**Crystals of space group Pbca: formation energy and lattice parameter a**

The table below gives calculated formation energy and lattice parameter a for 10 crystals of space group Pbca, obtained with MACE-MPA-0 as implemented in MACE. Unlike the other columns, the mean atomic mass comes straight from the composition and involves no calculation of the crystal.

| crystal | formation energy (eV/atom) | a (Å) | mean atomic mass (u) |
|---|---|---|---|
| SnO2 | −1.770 | 5.56 | 50 |
| ZnSb | −0.021 | 6.35 | 94 |
| GeO2 | −1.742 | 5.07 | 35 |
| ZrO2 | −3.491 | 5.65 | 41 |
| TiO2 | −3.194 | 5.21 | 27 |
| CdSb | −0.046 | 6.61 | 117 |
| TaO2 | −2.720 | 4.90 | 71 |
| ZnAs | −0.116 | 5.77 | 70 |
| NiP | −0.441 | 4.96 | 45 |
| NbO2 | −2.558 | 5.09 | 42 |

In most cases, the entries with a higher mean atomic mass are also those with a higher formation energy. The trend does not hold for TaO2 and GeO2. Although TaO2 has the higher mean atomic mass of the two (71 u versus 35 u), its formation energy of −2.720 eV/atom is lower than that of GeO2 (−1.742 eV/atom). The mean formation energy is −2.579 eV/atom for the 6 crystals that contain oxygen and −0.156 eV/atom for those that do not.